Here I report calculated density and lattice parameter a for 11 crystals of space group Pm-3n. All values come from PBE calculations carried out in CP2K 2026.2.

```
crystal  density (g/cm³)   a (Å)
Nb3Si                7.6  5.1115
GaMo3                9.6  4.9828
Ti3Pt                8.8  5.0463
Ta3Sb               14.8  5.3011
Nb3In                8.6  5.3283
MgO                  2.2  5.6739
Nb3Pb               10.4  5.3811
Mo3Si                8.8  4.9185
CaPt3O4             11.3  5.8757
SrPt3O4             11.6  5.9482
Ta3Si               14.2  5.1146
```

Of all entries, SrPt3O4 has the largest lattice parameter a (5.9482 Å) and Mo3Si the smallest (4.9185 Å). The density does not follow the lattice parameter a in any clear way here.

Among the crystals, 3 contain oxygen. Their mean lattice parameter a is 5.8326 Å, compared with 5.1480 Å for the others. Although the lattice parameter a of Nb3Si (5.1115 Å) is close to that of Ta3Si (5.1146 Å), their densities differ markedly, at 7.6 g/cm³ and 14.2 g/cm³.